## Elastic constant C44, minimum optical phonon frequency and elastic constant C33 across crystals that contain potassium

This table holds elastic constant C44, minimum optical phonon frequency and elastic constant C33 for 13 crystals that contain potassium, all calculated in MACE 0.3.16 at the MACE-MPA-0 level.

\begin{tabular}{lrrrr}
\hline
crystal & structure & C44 (GPa) & min. optical phonon at Γ (cm⁻¹) & C33 (GPa) \\
\hline
K2NbBiO6 & R3 & 20.01 & 95.4 & 73.5 \\
KTiCuN2 & P-4m2 & 3.27 & 81.2 & 114.8 \\
K2TiSb2S6 & P-3 & 8.02 & 55.0 & 43.5 \\
KMg9Co2 & P6/mmm & 27.25 & 51.3 & 22.2 \\
K5Sr2P3 & Fmmm & 12.18 & 47.1 & 33.4 \\
K4TeSe & R-3m & 8.15 & 44.5 & 24.2 \\
KAg3O2 & P-3m1 & 5.71 & -36.2 & 15.0 \\
K2Si2O5 & I4\_1/a & 29.92 & -46.8 & 93.9 \\
KLaNb2O6 & P4/mmm & 46.55 & -51.5 & 338.3 \\
KGdCo2O6 & P4/mmm & 86.01 & -60.3 & 282.6 \\
KLaTi2O6 & P4/mmm & 94.07 & -73.3 & 320.4 \\
KSn2BiO6 & P4/mmm & 64.74 & -144.5 & 289.9 \\
KVO2 & P4/mmm & 68.01 & -455.4 & 352.0 \\
\hline
\end{tabular}

Minimum optical phonon frequency is highest for K2NbBiO6, at 95.4 cm⁻¹, and lowest for KVO2, at −455.4 cm⁻¹. Crystals with a higher minimum optical phonon frequency mostly have a lower elastic constant C44. Compare K2NbBiO6 and KAg3O2: minimum optical phonon frequency is 95.4 cm⁻¹ and −36.2 cm⁻¹, elastic constant C44 is 20.01 GPa and 5.71 GPa. So K2NbBiO6 has the higher minimum optical phonon frequency but the higher elastic constant C44. Mean minimum optical phonon frequency: −96.6 cm⁻¹ for the 8 crystals that contain oxygen, 55.8 cm⁻¹ for the rest. In the phonon frequency table, a negative value marks an imaginary frequency, so the structure is not stable as given.